The table below collects the defect formation energy and maximum gap near the Fermi level of 10 oxygen vacancies, all of them calculated with PBEsol in the unnamed plane-wave code.

```
crystal   crystal structure                                     defect  defect formation energy (eV)  max. gap near the Fermi level (eV)
SiO2                 P3_121                O vacancy, cell of 26 atoms                          5.40                                5.43
CaSO4                  Cmcm  O vacancy (site 1 of 2), cell of 47 atoms                          3.09                                5.42
KClO3                P2_1/m  O vacancy (2-fold site), cell of 39 atoms                          1.20                                3.47
GeO2                 P3_221                O vacancy, cell of 26 atoms                          3.14                                3.39
SrHfO3                 Pnma  O vacancy (site 1 of 2), cell of 39 atoms                          6.76                                2.79
MgZnO2               Pmc2_1  O vacancy (site 2 of 2), cell of 31 atoms                          4.73                                2.18
Mg2Zn5O7                R3m  O vacancy (site 3 of 7), cell of 41 atoms                          3.79                                1.26
MgIn2O4              spinel                O vacancy, cell of 27 atoms                          4.37                                0.86
In2O3                  Ia-3                O vacancy, cell of 39 atoms                          3.76                                0.83
GaCuW2O8                 P2  O vacancy (site 2 of 4), cell of 23 atoms                          4.66                                0.69
```

Among these crystals the defect formation energy is highest for the O vacancy in SrHfO3, at 6.76 eV, and lowest for the O vacancy in KClO3, at 1.20 eV. If one sets the defect formation energy against the maximum gap near the Fermi level, no consistent pattern emerges for these crystals. The defects considered here are neutral, and their energies refer to atoms exchanged with the pure elements.